The following table gives calculated electron affinity and band gap for 19 films that contain sulfur. The calculations used revPBE and were carried out in GPAW. The structures used here were first relaxed with PBE. The tabulated values were then calculated on those fixed structures.

<table>
<tr><th>crystal</th><th>crystal structure</th><th>film</th><th>electron affinity (eV)</th><th>band gap (eV)</th></tr>
<tr><td>SnS(010)</td><td>Pnma</td><td>6.0 Å</td><td>4.1</td><td>0.882</td></tr>
<tr><td>SrMgS2(001)</td><td>–</td><td>12 Å, Mg at the surface</td><td>4.0</td><td>1.891</td></tr>
<tr><td>Zn3CdS4(11-20)</td><td>–</td><td>8 Å, S at the surface</td><td>3.7</td><td>2.355</td></tr>
<tr><td>SrS(001)</td><td>–</td><td>12 Å, Sr at the surface</td><td>1.8</td><td>2.686</td></tr>
<tr><td>Mg2Zn8Se5S5(11-20)</td><td>–</td><td>8 Å, Se at the surface</td><td>3.4</td><td>2.553</td></tr>
<tr><td>CuInS2(110)</td><td>I-42d</td><td>7.9 Å</td><td>4.3</td><td>0.700</td></tr>
<tr><td>MgPbSeS(11-20)</td><td>R3m</td><td>8.1 Å</td><td>3.1</td><td>2.000</td></tr>
<tr><td>CoSbS(001)</td><td>P2_13</td><td>11.7 Å</td><td>4.2</td><td>0.191</td></tr>
<tr><td>Ge2TeS(010)</td><td>Cm</td><td>12.1 Å</td><td>3.8</td><td>1.015</td></tr>
<tr><td>NaBiSeS(11-20)</td><td>R3m</td><td>6.2 Å</td><td>3.8</td><td>0.779</td></tr>
<tr><td>Zn3CdSe2S2(11-20)</td><td>P3m1</td><td>8.0 Å</td><td>3.8</td><td>2.027</td></tr>
<tr><td>ZnS(11-20)</td><td>wurtzite</td><td>7.7 Å</td><td>3.4</td><td>2.740</td></tr>
<tr><td>MgZn4S5(11-20)</td><td>–</td><td>8 Å, S at the surface</td><td>3.4</td><td>2.752</td></tr>
<tr><td>GaCuS2(110)</td><td>I-42d</td><td>3.8 Å</td><td>3.5</td><td>2.175</td></tr>
<tr><td>InAgS2(110)</td><td>I-42d</td><td>8.4 Å</td><td>4.5</td><td>1.237</td></tr>
<tr><td>NaYS2(11-20)</td><td>R-3m</td><td>8.0 Å</td><td>2.4</td><td>2.538</td></tr>
<tr><td>MgHgS2(11-20)</td><td>R3m</td><td>4.1 Å</td><td>3.4</td><td>2.668</td></tr>
<tr><td>Mg2Zn8S5O5(11-20)</td><td>–</td><td>8 Å, O at the surface</td><td>3.6</td><td>1.812</td></tr>
<tr><td>SrPbS2(001)</td><td>–</td><td>12 Å, Pb at the surface</td><td>3.1</td><td>1.475</td></tr>
</table>

The electron affinity spans a range from 1.8 eV for SrS(001) up to 4.5 eV for InAgS2(110). In most rows, a larger electron affinity is paired with a smaller band gap. Treat this as a tendency, not a rule. Zn3CdS4(11-20) and SrPbS2(001) go against this tendency. The electron affinity of Zn3CdS4(11-20) (3.7 eV) is larger than that of SrPbS2(001) (3.1 eV), yet its band gap (2.355 eV) is larger than the band gap of SrPbS2(001) (1.475 eV). The mean electron affinity is 3.0 eV among the 3 crystals that contain strontium and 3.6 eV among those that do not.